Listed below are 9 boron-doped crystals with their distance to the site's neighbours, change in volume per atom and substitution energy, all calculated with PET-OMAD-S using UPET 0.3.1.

\begin{tabular}{lrrrrr}
\hline
crystal & crystal structure & defect & mean distance to neighbours (Å) & change in volume (\%) & substitution energy (eV) \\
\hline
TiNb3Al2C2 & P3m1 & B-doped, cell of 32 atoms & 2.194 & 0.7 & 0.42 \\
Ga3AlAs4 & P-43m & B-doped, cell of 32 atoms & 2.143 & -3.1 & 1.37 \\
Ti2AlN & P6\_3/mmc & B-doped, cell of 32 atoms & 2.116 & 1.7 & 3.48 \\
Cu2ZnSnSe4 & I-4 & B-doped, cell of 32 atoms & 2.115 & -4.8 & 1.15 \\
TaNb2SiC4 & P3m1 & B-doped, cell of 32 atoms & 2.112 & 0.8 & 1.01 \\
ZnCdSe2 & P-4m2 & B-doped, cell of 32 atoms & 2.110 & -2.3 & 2.36 \\
SiGe & Cm & B-doped, cell of 24 atoms & 2.106 & -3.8 & 0.54 \\
Si5Ge7 & P3m1 & B-doped, cell of 36 atoms & 2.087 & -2.6 & 0.54 \\
TaSi3C4 & P3m1 & B-doped, cell of 32 atoms & 1.942 & 1.4 & 0.97 \\
\hline
\end{tabular}

No clear trend links the change in volume per atom to the substitution energy here. The 3 crystals that contain carbon have a mean change in volume per atom of 1.0 %. The others have a mean change in volume per atom of -2.5 %. The change in volume per atom ranges from -4.8 % for B-doped Cu2ZnSnSe4 to 1.7 % for B-doped Ti2AlN. All defects are neutral. Their energies refer to atoms exchanged with the pure elements.